The following table contains volume per atom, band gap and density for 20 crystals that contain oxygen. The values were calculated with the unnamed code at the PBE+D3(BJ) level. Mean atomic masses are obtained from the formulas alone and were not calculated.

<table>
<tr><th>crystal</th><th>structure</th><th>volume per atom (Å³)</th><th>band gap (eV)</th><th>density (g/cm³)</th><th>mean atomic mass (u)</th></tr>
<tr><td>BaO</td><td>rock salt</td><td>21.1</td><td>2.0</td><td>6.0</td><td>77</td></tr>
<tr><td>SnO</td><td>litharge</td><td>17.5</td><td>0.0</td><td>6.4</td><td>67</td></tr>
<tr><td>In2CdO4</td><td>spinel</td><td>14.2</td><td>1.0</td><td>6.8</td><td>58</td></tr>
<tr><td>WSO</td><td>R3m</td><td>14.2</td><td>1.3</td><td>9.1</td><td>77</td></tr>
<tr><td>HfO2</td><td>CdI2 type</td><td>14.2</td><td>4.5</td><td>8.2</td><td>70</td></tr>
<tr><td>InMoSbO6</td><td>P2_12_12</td><td>14.0</td><td>2.4</td><td>5.7</td><td>48</td></tr>
<tr><td>CaO</td><td>rock salt</td><td>13.7</td><td>3.6</td><td>3.4</td><td>28</td></tr>
<tr><td>LaTaNO2</td><td>Imma</td><td>13.1</td><td>0.0</td><td>9.3</td><td>73</td></tr>
<tr><td>SnO2</td><td>R-3m</td><td>13.0</td><td>1.6</td><td>6.4</td><td>50</td></tr>
<tr><td>SiO2</td><td>Ibam</td><td>13.0</td><td>4.8</td><td>2.6</td><td>20</td></tr>
<tr><td>HfO2</td><td>P2_1/m</td><td>11.7</td><td>4.9</td><td>10.0</td><td>70</td></tr>
<tr><td>OsO2</td><td>CdI2 type</td><td>11.3</td><td>0.0</td><td>10.9</td><td>74</td></tr>
<tr><td>HfO2</td><td>Pca2_1</td><td>11.2</td><td>4.4</td><td>10.4</td><td>70</td></tr>
<tr><td>ZrO2</td><td>fluorite</td><td>11.0</td><td>3.4</td><td>6.2</td><td>41</td></tr>
<tr><td>TiO2</td><td>Pbca</td><td>10.8</td><td>2.3</td><td>4.1</td><td>27</td></tr>
<tr><td>IrO2</td><td>P4_2/mnm</td><td>10.7</td><td>0.0</td><td>11.6</td><td>75</td></tr>
<tr><td>H14C4N10Cl2O</td><td>P1</td><td>10.4</td><td>4.1</td><td>1.5</td><td>9</td></tr>
<tr><td>HCO2</td><td>Pbca</td><td>9.8</td><td>3.2</td><td>1.9</td><td>11</td></tr>
<tr><td>SiO2</td><td>CdI2 type</td><td>9.6</td><td>6.2</td><td>3.5</td><td>20</td></tr>
<tr><td>H4C2O</td><td>P2_1/c</td><td>9.1</td><td>5.5</td><td>1.2</td><td>6</td></tr>
</table>

The density ranges from 1.2 g/cm³ for H4C2O to 11.6 g/cm³ for IrO2. The density is mostly higher where the mean atomic mass is higher. This tendency is not followed by BaO and HfO2 (P2_1/m). Although BaO has the higher mean atomic mass (77 u against 70 u), its density is lower (6.0 g/cm³ against 10.0 g/cm³). BaO is the less dense of the two, although its atoms are heavier. This is explained by the room they take up: the volume per atom is 21.1 Å³ for BaO against 11.7 Å³ for HfO2 (P2_1/m). Since density is the mean atomic mass divided by the volume per atom, the larger volume outweighs the heavier atoms. For the 3 crystals that contain carbon, the density averages 1.5 g/cm³, whereas the remaining crystals average 7.1 g/cm³.